The table lists the minimum direct gaps of 9 crystals of space group C2/c, as calculated with r2SCAN in the unnamed code. Prior to these calculations, the structures were relaxed with PBE. The mean atomic mass column is obtained from the formula alone, not from the calculations.

\begin{tabular}{lrr}
\hline
crystal & minimum direct gap (eV) & mean atomic mass (u) \\
\hline
FeHO2 & 1.54 & 22.2 \\
Li2SnO3 & 3.22 & 30.1 \\
ScAlGaN3 & 2.70 & 30.6 \\
VAgO3 & 2.24 & 41.4 \\
AgAsO3 & 1.28 & 46.2 \\
AgNbO3 & 2.69 & 49.8 \\
YTaO4 & 4.76 & 55.6 \\
TaAgO3 & 2.50 & 67.4 \\
InAuS3 & 0.80 & 81.6 \\
\hline
\end{tabular}

No clear relation between mean atomic mass and minimum direct gap is seen in this table. For YTaO4, a minimum direct gap of 4.76 eV is calculated, which is the largest in the table. The smallest minimum direct gap is that of InAuS3, 0.80 eV.